## Comparison of crystals that contain scandium by volume per atom and density

For 16 crystals that contain scandium, the table gives the volume per atom and density. These are calculated values, obtained with PET-OMat-S in UPET.

```
crystal	structure	volume per atom (Å³)	density (g/cm³)
Sc5Al2N7	C2/m	10.731	4.2
ScB2N3	C2/m	9.117	3.3
ScIn3C3	P6_3/mmc	15.760	6.4
ScGa2InN4	Pm	13.453	5.5
YSc3In4N8	P3m1	15.715	5.3
Y2ScIn5N8	Pm	13.294	7.1
Sc4AlGaIn4N10	Pm	11.653	6.2
Ca4Sc2Mn2O11	P4/mmm	12.367	3.8
ScAlCu2O4	C2/m	11.636	4.7
Y2Sc2GaIn2N7	Imm2	12.730	6.2
Sc3InN4	P-43m	14.999	4.2
Sc3Zn	Cu3Au type	21.441	3.9
LuScTa2O8	P2	12.297	8.0
ScNi2Si2	I4/mmm	13.921	5.2
La3ScBr3	Pm-3m	34.440	4.8
ScZr2N3	Immm	11.914	6.3
```

Of all entries, LuScTa2O8 has the highest density (8.0 g/cm³) and ScB2N3 has the lowest density (3.3 g/cm³). The volume per atom does not appear to depend in any clear way on the density for these crystals. To get the density, divide the mean atomic mass (in u) by the volume per atom (in Å³) and multiply by 1.6605. The result is in g/cm³.